**Calculated lattice parameter a and density of crystals with the spinel structure**

The lattice parameter a and density reported here for 11 crystals with the spinel structure are calculated values. They were obtained with UPET 0.3.1, using PET-OMat-S. The column for the mean atomic mass contains no calculated results, since this quantity is determined by the formula.

| crystal | a (Å) | density (g/cm³) | mean atomic mass (u) |
|---|---|---|---|
| Fe2CoO4 | 8.5568 | 4.975 | 33.5 |
| Y2MgS4 | 11.1700 | 3.149 | 47.2 |
| Ga2CdS4 | 10.5272 | 4.328 | 54.3 |
| ZnGa2O4 | 8.4638 | 5.890 | 38.4 |
| Sc2CdSe4 | 11.3582 | 4.698 | 74.0 |
| Cr2CuO4 | 8.4523 | 5.094 | 33.1 |
| MgCo2S4 | 9.7908 | 3.827 | 38.6 |
| MgIn2S4 | 10.8893 | 3.932 | 54.6 |
| MgRh2O4 | 8.6272 | 6.085 | 42.0 |
| Co2CuO4 | 8.1145 | 6.101 | 35.1 |
| ZnAl2Se4 | 10.6932 | 4.729 | 62.2 |

The lattice parameter a ranges from 8.1145 Å for Co2CuO4 to 11.3582 Å for Sc2CdSe4. Where the lattice parameter a is larger, the mean atomic mass is mostly higher too. One deviation from the trend is found when Y2MgS4 is compared with ZnAl2Se4: with a larger lattice parameter a (11.1700 Å against 10.6932 Å), Y2MgS4 nevertheless has a mean atomic mass that is lower (47.2 u against 62.2 u). When the crystals are divided according to whether they contain oxygen, the mean lattice parameter a is 8.4429 Å for the 5 that do and 10.7381 Å for those that do not.